We look at 14 crystals of space group P2/m that contain sulfur in this table. The columns hold the shear modulus, mean nearest-neighbour distance and lattice parameter b. Every value was calculated with UPET using PET-OMat-S.

```
crystal     shear modulus (GPa)  mean nearest-neighbour distance (Å)   b (Å)
CrMoC2S2                  81.63                               2.0591  3.0351
TaFeS2O2                  48.26                               2.1741  3.1783
MnReS4                   101.54                               2.2740  3.2727
Li2TiNiS4                 31.60                               2.3740  3.3830
ZrPdTe2S2                 19.13                               2.6112  3.7371
NiCuSe2S2                 16.01                               2.2978  3.7389
PdSnTe2S2                 16.05                               2.6143  3.8081
NiAgSe2S2                 15.07                               2.3305  3.8306
Ge4Te2SeS                 30.62                               2.8424  4.0948
Pb3SeS2                   24.92                               3.0235  4.2953
Pb6TeSe2S3                23.38                               3.0693  4.3668
Pb4TeSeS2                 23.03                               3.0685  4.3752
Sn4Te2SeS                 22.10                               3.0348  4.3792
Pb4Te2SeS                 21.60                               3.1202  4.4799
```

Which crystal has the largest mean nearest-neighbour distance? It is Pb4Te2SeS, at 3.1202 Å. The smallest belongs to CrMoC2S2, at 2.0591 Å. There is a trend here. As the mean nearest-neighbour distance goes up, the lattice parameter b tends to go up too. Expect some exceptions. Here is a case that breaks the rule. Li2TiNiS4 has a mean nearest-neighbour distance of 2.3740 Å, NiCuSe2S2 one of 2.2978 Å. So the mean nearest-neighbour distance is larger for Li2TiNiS4. Its lattice parameter b is 3.3830 Å, though, and that is smaller than 3.7389 Å for NiCuSe2S2. In the series Ge4Te2SeS 2.8424 Å, Sn4Te2SeS 3.0348 Å, Pb4Te2SeS 3.1202 Å, one element moves down its group. With each step the mean nearest-neighbour distance gets larger.